## Calculated net spin moment per atom and Fermi velocity of crystals that contain manganese

For 10 crystals that contain manganese, the net spin moment per atom and Fermi velocity given below were calculated at the rev-vdW-DF2 level using VASP.

```
crystal             net moment per atom (μB)  mean Fermi velocity (×10⁵ m/s)
MnGeO2 (P4mm)                          0.919                           3.594
MnTe (zinc blende)                     2.436                           1.877
MnPt3 (Cu3Au type)                     1.046                           3.925
MnS (rock salt)                        2.139                           5.467
MnZnO2 (P4mm)                          0.935                           4.655
MnTe2 (CdI2 type)                      0.947                           3.826
MnFeTeSe (Pmm2)                        0.909                           3.318
MnFeTe2 (P-4m2)                        0.951                           3.764
MnFeAsCl (Pmm2)                        0.957                           2.728
Mn2TeSe (P4mm)                         0.723                           2.655
```

No clear relation between Fermi velocity and net spin moment per atom is evident in this table. In terms of net spin moment per atom, MnTe (2.436 μB) and Mn2TeSe (0.723 μB) mark the two ends of the range.